Calculated band gaps for crystals of space group P3m1

The band gaps shown here for 10 crystals of space group P3m1 were obtained by calculation, with PBE as the method and FLEUR as the program. The crystal structures were relaxed beforehand with LDA. The mean atomic mass in the table is taken from the formula rather than from the calculations.

```
crystal     band gap (eV)  mean atomic mass (u)
Al2InAs3             1.00                    66
Ta2GeC               0.00                   112
CoNiCu               0.00                    60
MnSiSb2              0.00                    82
Al2InSb3             0.85                    89
Sc2Al3GaN6           1.05                    27
Al2InN3              1.31                    35
Al2InP3              1.25                    44
HfNb2CN2             0.00                    67
TiTa3Co8             0.00                    89
```

- If we compare the mean atomic mass with the band gap, the one generally rises as the other falls, though not in every case.
- The tendency does not always hold. For Al2InSb3 the mean atomic mass is 89 u, for CoNiCu it is 60 u. The band gap of Al2InSb3 is 0.85 eV, which is larger than the 0.00 eV of CoNiCu.
- Grouping by whether they contain aluminium, we find a mean band gap of 1.09 eV for the 5 that do and 0.00 eV for those that do not.